Crystals that contain tin: minimum optical phonon frequency, formation energy and mean nearest-neighbour distance

What follows is a table of 15 crystals that contain tin. For each, the minimum optical phonon frequency, formation energy and mean nearest-neighbour distance come from calculations with MACE-MPA-0, carried out in MACE.

| crystal | structure | min. optical phonon at Γ (cm⁻¹) | formation energy (eV/atom) | mean nearest-neighbour distance (Å) |
|---|---|---|---|---|
| SnSiO4 | P321 | −86.2 | −2.1866 | 1.758 |
| NbSi4SnC4 | Imm2 | −77.8 | 0.1587 | 2.025 |
| MgCdSnO3 | Pmm2 | 24.4 | −1.6135 | 2.043 |
| SrCuSnO4 | I4mm | −121.0 | −1.6367 | 2.094 |
| MgCd2SnO4 | Pmm2 | 53.5 | −1.5549 | 2.096 |
| Y2MgSnO6 | P4/mmm | −207.8 | −2.5813 | 2.097 |
| Ba2ZrSnO6 | Fm-3m | 41.7 | −2.8814 | 2.278 |
| Si5GeSn2 | Cmm2 | 71.5 | 0.1024 | 2.458 |
| SiGeSn2 | Pm | 35.0 | 0.1044 | 2.547 |
| SiGeSn2 | Pmm2 | 52.9 | 0.1202 | 2.555 |
| FeCo2Sn3 | Cmmm | 70.2 | −0.0684 | 2.625 |
| NiPdSn | I4/mmm | 67.4 | −0.2988 | 2.676 |
| Cu4Sn4AsP3 | P-43m | −75.9 | 0.2995 | 2.711 |
| Cu2AgSn | F-43m | 85.6 | 0.1217 | 2.770 |
| MnAgPtSn | F-43m | 81.1 | −0.1617 | 2.828 |

The minimum optical phonon frequency and the mean nearest-neighbour distance are broadly linked, in that crystals with a higher minimum optical phonon frequency mostly show a larger mean nearest-neighbour distance. One exception is MgCd2SnO4. Its minimum optical phonon frequency of 53.5 cm⁻¹ is higher than the −75.9 cm⁻¹ of Cu4Sn4AsP3, but its mean nearest-neighbour distance, at 2.096 Å, is smaller than that of Cu4Sn4AsP3, at 2.711 Å. NbSi4SnC4 and Y2MgSnO6 also go against the trend. Although NbSi4SnC4 has the higher minimum optical phonon frequency of the two (−77.8 cm⁻¹ versus −207.8 cm⁻¹), the mean nearest-neighbour distance of NbSi4SnC4 is smaller: 2.025 Å, compared with 2.097 Å for Y2MgSnO6. Of the crystals in the table, 6 contain oxygen. Their mean minimum optical phonon frequency is −49.2 cm⁻¹, against 34.4 cm⁻¹ for the others. If any phonon frequency in the table is negative, the structure has an imaginary mode. That is enough to say that the crystal is not stable in this form.